This table lists 20 germanium-doped crystals together with their change in volume per atom, substitution energy and distance to the site's neighbours, each computed with SevenNet-l3i5 as implemented in SevenNet 0.13.0.

| crystal | crystal structure | defect | change in volume (%) | substitution energy (eV) | mean distance to neighbours (Å) |
|---|---|---|---|---|---|
| AlF3 | Cmcm | Ge-doped, cell of 24 atoms | 3.6 | 6.143 | 1.9769 |
| Al2BAs3 | P3m1 | Ge-doped, cell of 36 atoms | 2.4 | -1.383 | 2.5687 |
| TiPt3Si4 | Pm | Ge-doped, cell of 32 atoms | 0.8 | 0.225 | 2.7005 |
| AlGa2Sb3 | Cm | Ge-doped, cell of 24 atoms | 0.8 | 0.707 | 2.7230 |
| TiTaSi4 | Amm2 | Ge-doped, cell of 30 atoms | 0.5 | 0.335 | 2.6952 |
| Ti3SiC2 | P6_3/mmc | Ge-doped, cell of 48 atoms | 0.3 | -0.103 | 2.7324 |
| AlAs | wurtzite | Ge-doped, cell of 36 atoms | 0.3 | 1.147 | 2.4985 |
| GaCuS2 | I-42d | Ge-doped, cell of 32 atoms | 0.3 | 1.359 | 2.3486 |
| Al3AsP2 | P3m1 | Ge-doped, cell of 24 atoms | 0.2 | 1.365 | 2.4074 |
| GaIn3Te4 | I-42m | Ge-doped, cell of 32 atoms | 0.1 | 0.825 | 2.7471 |
| Na9Sb2P | Immm | Ge-doped, cell of 24 atoms | -0.3 | 1.600 | 3.4335 |
| AlInSbAs | P3m1 | Ge-doped, cell of 36 atoms | -0.7 | 0.809 | 2.6285 |
| ScAl2 | cubic Laves | Ge-doped, cell of 24 atoms | -0.8 | -0.202 | 2.6963 |
| La3SbO3 | C2/m | Ge-doped, cell of 28 atoms | -1.0 | 1.352 | 3.7999 |
| InSb | zinc blende | Ge-doped, cell of 32 atoms | -1.1 | 0.407 | 2.6899 |
| Bi | R-3m | Ge-doped, cell of 32 atoms | -1.2 | 0.471 | 3.1883 |
| SrCuSb | P6_3/mmc | Ge-doped, cell of 24 atoms | -1.4 | 0.729 | 2.4419 |
| Ga3In2Sb2As3 | R3m | Ge-doped, cell of 30 atoms | -1.6 | 0.117 | 2.5798 |
| AlGa2InSb4 | Pmm2 | Ge-doped, cell of 32 atoms | -1.6 | 0.208 | 2.5884 |
| AgSbO3 | Fd-3m | Ge-doped, cell of 40 atoms | -2.1 | 0.447 | 1.9211 |

Values of the substitution energy range from -1.383 eV for Ge-doped Al2BAs3 to 6.143 eV for Ge-doped AlF3. Comparison of the substitution energy with the change in volume per atom reveals no consistent trend across these crystals.

The defects considered are neutral, with formation energies referenced to exchange of atoms with the elemental phases.